For 16 crystals of space group R3m, the density and mean nearest-neighbour distance below were computed with LDA using Quantum ESPRESSO. Mean atomic mass comes from the formula, not from the calculations.

| crystal | density (g/cm³) | mean atomic mass (u) | mean nearest-neighbour distance (Å) |
|---|---|---|---|
| Cd2TeS | 5.63 | 96.1 | 2.5693 |
| Si3Ge | 3.22 | 39.2 | 2.3468 |
| CrAgTeS | 6.65 | 79.9 | 2.5208 |
| WO2 | 10.81 | 71.9 | 2.0252 |
| GaAlAs2 | 4.51 | 61.6 | 2.4468 |
| MgS | 2.14 | 28.2 | 2.4208 |
| Al2AsP | 3.13 | 40.0 | 2.3754 |
| Cd4HgRh2Si | 9.99 | 110.5 | 2.6157 |
| CdHgS2 | 6.46 | 94.3 | 2.5019 |
| Ti2Ni2SiGe | 6.25 | 52.3 | 2.3627 |
| MgTe | 3.90 | 76.0 | 2.7578 |
| ZnGeN2 | 6.16 | 41.5 | 1.8580 |
| MgSe | 3.39 | 51.6 | 2.5422 |
| InSe | 5.81 | 96.9 | 2.6199 |
| Y2Ni2SiTe | 6.62 | 75.1 | 2.5581 |
| Si3Sn | 3.69 | 50.7 | 2.3947 |

Of all entries, MgTe has the largest mean nearest-neighbour distance, at 2.7578 Å, while ZnGeN2 has the smallest, at 1.8580 Å. Broadly, mean atomic mass and mean nearest-neighbour distance rise together, so a higher mean atomic mass usually means a larger mean nearest-neighbour distance. WO2 goes against this: its mean atomic mass is higher than that of MgS (71.9 u against 28.2 u), yet its mean nearest-neighbour distance is smaller (2.0252 Å against 2.4208 Å). Cd2TeS is another exception: its mean atomic mass is higher than that of MgTe (96.1 u against 76.0 u), yet its mean nearest-neighbour distance of 2.5693 Å is smaller than the 2.7578 Å of MgTe. In the series MgS 2.4208 Å, MgSe 2.5422 Å, MgTe 2.7578 Å, one element moves down its group and the mean nearest-neighbour distance rises at each step.